The table below lists the elastic constant C44, lattice parameter c and minimum optical phonon frequency of 10 crystals of space group P422, as calculated with MACE-MPA-0 in MACE.

| crystal | C44 (GPa) | c (Å) | min. optical phonon at Γ (cm⁻¹) |
|---|---|---|---|
| Mn2ZnIn8Cu | 20.4 | 5.5098 | 45.9 |
| Mn2In8CuAg | 19.8 | 5.6654 | 40.9 |
| CoNiW8Si2 | 136.7 | 4.8311 | 58.5 |
| HfWS8 | 29.5 | 6.3141 | 98.0 |
| TaNbS8 | 31.3 | 6.1779 | 104.3 |
| HfWTe8 | 19.6 | 6.7968 | 37.8 |
| TiWTe8 | 17.9 | 6.6646 | −47.4 |
| HfWSe8 | 23.7 | 6.4795 | 63.5 |
| TaNbTe8 | 22.9 | 6.6712 | 65.0 |
| ZrWTe8 | 21.5 | 6.8445 | 63.7 |

- Of all entries, the minimum optical phonon frequency is highest for TaNbS8 and lowest for TiWTe8, the values being 104.3 cm⁻¹ and −47.4 cm⁻¹ respectively.
- Crystals with a higher elastic constant C44 tend, on the whole, to have a higher minimum optical phonon frequency as well.
- CoNiW8Si2 and TaNbTe8 illustrate that the relation is not strict: CoNiW8Si2 has the higher elastic constant C44 of the two (136.7 GPa against 22.9 GPa), yet the lower minimum optical phonon frequency (58.5 cm⁻¹ against 65.0 cm⁻¹).
- Going down the group in the series TiWTe8 −47.4 cm⁻¹, ZrWTe8 63.7 cm⁻¹, HfWTe8 37.8 cm⁻¹, the minimum optical phonon frequency neither rises nor falls consistently.
- For the subset of 4 crystals that contain tellurium, the average minimum optical phonon frequency amounts to 29.8 cm⁻¹, whereas the other crystals give an average of 68.5 cm⁻¹.

Negative entries in this table of phonon frequencies represent imaginary frequencies. Where such a value appears, the structure is not stable in the form considered.